### Point defects in crystals that contain scandium, calculated outward shift of the neighbours, gap between filled and empty levels and defect formation energy

Entries: 7 point defects in crystals that contain scandium. For each, outward shift of the neighbours, gap between filled and empty levels and defect formation energy as calculated with PBE (VASP).

```
crystal     crystal structure                                                                                      defect  mean outward shift of neighbours (Å)  gap between filled and empty levels (eV)  defect formation energy (eV)
ScAgS2                    R3m                                                   S vacancy (4-fold site), cell of 27 atoms                                −0.422                                      1.19                          2.69
ScAl2InN4                P3m1                                         N vacancy (next to 3 Al and 1 Sc), cell of 31 atoms                                 0.024                                      0.00                          4.27
ScAl2In3N6               P3m1                                           Al-on-In antisite (site 3 of 3), cell of 36 atoms                                −0.224                                      0.90                         −3.16
Sc3InN4                  Fmmm                                                                In vacancy, cell of 31 atoms                                 0.073                                      0.00                          4.37
Ba2ScTaO6              P4/mmm                                                         Sc-on-Ba antisite, cell of 30 atoms                                −0.060                                      0.00                          0.55
Sc3AlN4                  C2/m                                           Al-on-Sc antisite (site 1 of 2), cell of 32 atoms                                −0.072                                      0.49                          1.69
YScGaN3                  P3m1  N vacancy (next to 3 Ga and 3 Y), −3% biaxial strain in the (0001) plane, cell of 23 atoms                                 0.037                                      0.00                          2.18
```

Where the gap between filled and empty levels is larger, the outward shift of the neighbours is mostly smaller. Of all entries, the In vacancy in Sc3InN4 has the largest outward shift of the neighbours and the S vacancy in ScAgS2 the smallest (0.073 Å and −0.422 Å).

Defect energies: neutral defects, atoms exchanged with the pure elements.